Calculations with HSE06@PBE, performed in GPAW 26.7.0, provide the ionisation energy and electron affinity of 11 films with (001) faces, which are shown in the table. Before these calculations, the structures had been relaxed with PBEsol.

```
crystal	crystal structure	film	ionisation energy (eV)	electron affinity (eV)
LiBr(001)	rock salt	16.2 Å	7.361	1.285
NaCl(001)	rock salt	8.4 Å	7.724	1.377
SrS(001)	rock salt	9.0 Å	5.229	1.622
HfO2(001)	P4_2/mnm	4.8 Å	5.962	1.850
LiAlO2(001)	P4_12_12	4.7 Å	7.357	2.242
GaAlN2(001)	–	8 Å, Al at the surface	5.701	2.260
PbS(001)	rock salt	14.7 Å	4.495	3.366
Si(001)	diamond	8.2 Å, H-capped	5.519	3.374
Ge(001)	P4_32_12	8.8 Å, H-capped	5.465	3.448
GeO2(001)	rutile	11.6 Å	8.325	5.897
LiAgF4(001)	P2_1/c	12.1 Å	10.221	7.548
```

Of all the entries, PbS(001) shows the lowest ionisation energy and LiAgF4(001) the highest, with values of 4.495 eV and 10.221 eV respectively. The ionisation energy does not follow the electron affinity in any evident way here. Of the crystals listed, 3 contain lithium. Their mean ionisation energy is 8.313 eV, while the mean for all others is 6.053 eV.